For 18 crystals that contain germanium, the effective hole mass, band gap and effective electron mass were calculated with LDA in CP2K 2026.2 and collected in the table below. All crystal structures came from an earlier relaxation with r2SCAN. The mean atomic mass in the table was not a result of the calculations but followed from the formula.

```
crystal,structure,hole mass (mₑ),mean atomic mass (u),band gap (eV),electron mass (mₑ)
Zr3Ge3N8,C2,1.01,43,1.503,0.6
Cs4GeSnICl11,Cm,1.31,69,1.504,0.5
Si3Ge3N8,Pm,1.14,30,3.560,0.4
GeC,P3m1,0.49,42,2.249,0.4
Si3Ge2SnN8,Pm,1.20,33,2.747,0.4
Zn3SiGe2C3S3,P31c,0.51,42,1.380,0.3
SiGe5N8,Pm,1.33,36,2.675,0.3
Si7GeSn2,Cm,0.16,51,0.309,0.3
Si11Ge,P3m1,0.24,32,0.372,0.3
ZrZn4SiGeSnN8,P1,0.68,43,1.919,0.3
Ge3N4,P31c,1.38,39,2.389,0.3
Si8Ge7C,C2,0.22,47,0.350,0.3
Si7Ge3,R3m,0.18,41,0.529,0.3
SiGe3Sn2N8,Pm,1.66,43,1.541,0.2
ZrSi3GeSnN8,R3m,0.55,34,0.991,0.2
Si4Ge5Sn,Cm,0.12,59,0.306,0.2
Zn4SiGeSn2N8,P1,0.53,44,1.487,0.2
GeSn3O8,Pmmm,1.62,46,0.558,0.2
```

A larger band gap tended to go with a larger effective hole mass in this table. An example that did not follow was GeC against GeSn3O8. The band gap was 2.249 eV for GeC and 0.558 eV for GeSn3O8, yet the effective hole mass of GeC (0.49 mₑ) was smaller than that of GeSn3O8 (1.62 mₑ). Although Cs4GeSnICl11 and Zn4SiGeSn2N8 were close in band gap, at 1.504 eV and 1.487 eV, their effective hole masses of 1.31 mₑ and 0.53 mₑ were clearly apart.